Volume per atom and maximum atomic spin moment of crystals that contain nickel

The table covers 12 crystals that contain nickel. Its columns give the volume per atom and maximum atomic spin moment, as calculated with PBE+U in VASP 6.6.1.

```
crystal	structure	volume per atom (Å³)	max. spin moment of an atom (μB)
K4NiSbO5	Cm	23.09	1.89
Gd2Ga12Ni	P4/nbm	18.75	6.93
CsZnNiF6	Imma	15.89	2.30
CsNiP3O9	P-6c2	14.66	1.85
Ti4Ni2O9F2	C2/m	13.61	1.80
K6V6NiO14	R-3	13.15	1.77
Mn2NiF6	P4_2/mnm	12.94	4.67
Ni3HgOF6	Cmc2_1	12.00	1.84
SrNbNi4O8	P4/m	11.98	1.60
CrIn2NiO6	P2_1/c	10.93	2.24
Li2V3NiO8	P31c	10.37	1.79
Fe2NiO3	C2/m	10.21	3.70
```

Among these crystals, the maximum atomic spin moment is largest for Gd2Ga12Ni and smallest for SrNbNi4O8. The values are 6.93 μB and 1.60 μB. In this table, the maximum atomic spin moment and the volume per atom show no clear relation. Averaged over the 9 crystals that contain oxygen, the maximum atomic spin moment is 2.05 μB. Averaged over the others, it is 4.63 μB.